**Computed substitution energy and maximum gap near the Fermi level of point defects in crystals that contain oxygen**

Here are 8 point defects in crystals that contain oxygen with their substitution energy and maximum gap near the Fermi level. None of these numbers were measured. They come from r2SCAN calculations run in VASP.

```
crystal     crystal structure                      defect  substitution energy (eV)  max. gap near the Fermi level (eV)
GeSn3O8                  Immm   P-doped, cell of 24 atoms                       6.4                               0.745
TiO2                     Pnma   P-doped, cell of 24 atoms                       6.9                               0.382
SrTiO3                 I4/mcm   V-doped, cell of 40 atoms                       5.2                               1.426
MoO2                 fluorite   F-doped, cell of 48 atoms                       0.9                               1.167
Zn3Al2SnO8                 Cm  Si-doped, cell of 28 atoms                       2.9                               2.043
ZnGa2O4                spinel  Pb-doped, cell of 28 atoms                       4.8                               1.790
CsO                      Immm  Cl-doped, cell of 32 atoms                      −0.4                               2.290
CaSc2O4                  Cmcm   Y-doped, cell of 42 atoms                      −0.4                               3.204
```

The maximum gap near the Fermi level ranges from 0.382 eV for P-doped TiO2 up to 3.204 eV for Y-doped CaSc2O4. The substitution energy and the maximum gap near the Fermi level tend to move in opposite directions. Where the substitution energy is higher, the maximum gap near the Fermi level is usually smaller. Not every crystal fits. Pb-doped ZnGa2O4 has a higher substitution energy than F-doped MoO2, 4.8 eV against 0.9 eV. Yet its maximum gap near the Fermi level is larger, 1.790 eV against 1.167 eV. These are neutral defects. The energies count atoms as coming from, or going to, the pure elements.